### Calculated defect formation energy, maximum atomic spin moment and density of states near the Fermi level of point defects in crystals that contain sulfur

VASP 6.6.1 calculations at the PBEsol level were carried out for 7 point defects in crystals that contain sulfur, and the resulting defect formation energy, maximum atomic spin moment and density of states near the Fermi level are tabulated below.

```
crystal,crystal structure,defect,defect formation energy (eV),max. spin moment of an atom (μB),DOS within 0.4 eV of the Fermi level (states/eV per atom)
Mn2SO,R-3m,"Mn vacancy, cell of 27 atoms",-0.9,3.9,0.54
Cr2FeS4,spinel,"S interstitial, cell of 29 atoms",1.4,2.8,0.63
Cr2CuS4,spinel,"Cu-on-Cr antisite, cell of 28 atoms",2.0,2.6,0.47
Nb4VS8,P6_3/mmc,"S interstitial, cell of 27 atoms",2.5,1.6,0.27
Co3Si2SeS,R3m,"Co-on-Si antisite (8-fold site), cell of 28 atoms",1.3,1.3,0.62
Co3Sn2S2,R-3m,"S-on-Co antisite, cell of 28 atoms",2.9,0.4,0.56
BaTi2Sb2S,P4/mmm,"Ba vacancy, cell of 23 atoms",2.9,0.0,0.92
```

Where the maximum atomic spin moment is larger, the defect formation energy is, as a rule, lower. An exception is formed by the Cu-on-Cr antisite in Cr2CuS4 and the Co-on-Si antisite in Co3Si2SeS: the maximum atomic spin moment of the Cu-on-Cr antisite in Cr2CuS4 (2.6 μB) is larger than that of the Co-on-Si antisite in Co3Si2SeS (1.3 μB), yet its defect formation energy (2.0 eV) is higher than that of the Co-on-Si antisite in Co3Si2SeS (1.3 eV). For the defect energies, neutral defects and exchange of atoms with the pure elements are assumed.